This page collects calculated band gap and mean nearest-neighbour distance for 17 films that contain scandium. The calculations were carried out in Quantum ESPRESSO 7.5 at the PBEsol level.

| crystal | crystal structure | film | band gap (eV) | mean nearest-neighbour distance (Å) |
|---|---|---|---|---|
| ScIn2N3(110) | – | 11 Å, Sc at the surface | 0.6 | 2.085 |
| Sc2InN3(100) | C2/m | 13.6 Å | 0.7 | 2.219 |
| Sc2SnS2O3(001) | – | 10 Å, S at the surface | 0.7 | 2.146 |
| ScVSi2(010) | Pmc2_1 | 5.0 Å | 0.0 | 2.473 |
| Sc2Al5Ga3N10(11-20) | – | 8 Å, Sc at the surface | 2.3 | 1.884 |
| ScZn3(0001) | P6_3/mmc | 4.3 Å | 0.0 | 2.656 |
| Sc3C2F(11-20) | P-3m1 | 6.6 Å | 0.7 | 2.115 |
| ScVAl2(110) | Pmmm | 9.1 Å | 0.0 | 2.620 |
| ScAlN2(110) | P4/mmm | 6.4 Å | 1.3 | 2.063 |
| ScZrCu2(110) | P4/mmm | 9.0 Å | 0.0 | 2.640 |
| Sc2AlIn3As2N4(010) | – | 10 Å, As at the surface | 0.0 | 2.186 |
| ScAlGaN3(010) | Imm2 | 6.5 Å | 1.9 | 2.073 |
| Sc2GeTe3Se(100) | Imm2 | 5.7 Å | 0.6 | 2.665 |
| ScAlO3(100) | C2/m | 6.2 Å | 4.5 | 1.829 |
| YScIn2N4(110) | – | 9 Å, Y at the surface | 0.0 | 2.249 |
| Sc2AlGa3N6(10-10) | P31m | 14.8 Å | 2.0 | 1.929 |
| YSc4N5(110) | I4/mmm | 6.9 Å | 0.0 | 2.192 |

For Sc2GeTe3Se(100), a mean nearest-neighbour distance of 2.665 Å is calculated, which is the largest in the table. The smallest mean nearest-neighbour distance is that of ScAlO3(100), 1.829 Å. In general, the band gap is smaller where the mean nearest-neighbour distance is larger. An exception is found for Sc2GeTe3Se(100) and Sc2AlIn3As2N4(010): the mean nearest-neighbour distance of Sc2GeTe3Se(100) is larger (2.665 Å against 2.186 Å), yet its band gap is larger (0.6 eV against 0.0 eV).